The table lists the formation energy, maximum atomic spin moment and volume per atom of 8 crystals that contain oxygen, calculated with PBE+U in VASP 6.6.1.

| crystal | formation energy (eV/atom) | max. spin moment of an atom (μB) | volume per atom (Å³) |
|---|---|---|---|
| Na2Y2V3O10 (I4/mmm) | -2.81 | 1.0 | 12.0 |
| BaSr2Cr2O6 (I4/mmm) | -2.71 | 2.9 | 14.9 |
| K2V3O8 (P4bm) | -2.45 | 1.0 | 17.2 |
| Ba3SrNi2O6 (Cc) | -2.34 | 1.7 | 17.1 |
| YMn2BiO6 (R3) | -2.30 | 4.6 | 13.2 |
| LiCoMoO4 (P4_122) | -1.93 | 2.6 | 11.2 |
| MgMnCd3O6 (R-3c) | -1.74 | 3.1 | 12.9 |
| RbNaFeO2 (C2/c) | -1.49 | 3.7 | 16.8 |

In general, the maximum atomic spin moment rises with the formation energy, although not in every case. Ba3SrNi2O6 departs from this tendency: its formation energy is higher than that of BaSr2Cr2O6 (-2.34 eV/atom against -2.71 eV/atom), yet its maximum atomic spin moment is smaller (1.7 μB against 2.9 μB). Likewise, MgMnCd3O6 reaches a higher formation energy than YMn2BiO6, -1.74 eV/atom compared with -2.30 eV/atom, while its maximum atomic spin moment is smaller, with 3.1 μB for MgMnCd3O6 and 4.6 μB for YMn2BiO6. RbNaFeO2 has the highest formation energy in the table, at -1.49 eV/atom, and Na2Y2V3O10 the lowest, at -2.81 eV/atom. The formation energy hardly separates Ba3SrNi2O6 (-2.34 eV/atom) from YMn2BiO6 (-2.30 eV/atom), while the maximum atomic spin moment does: 1.7 μB against 4.6 μB.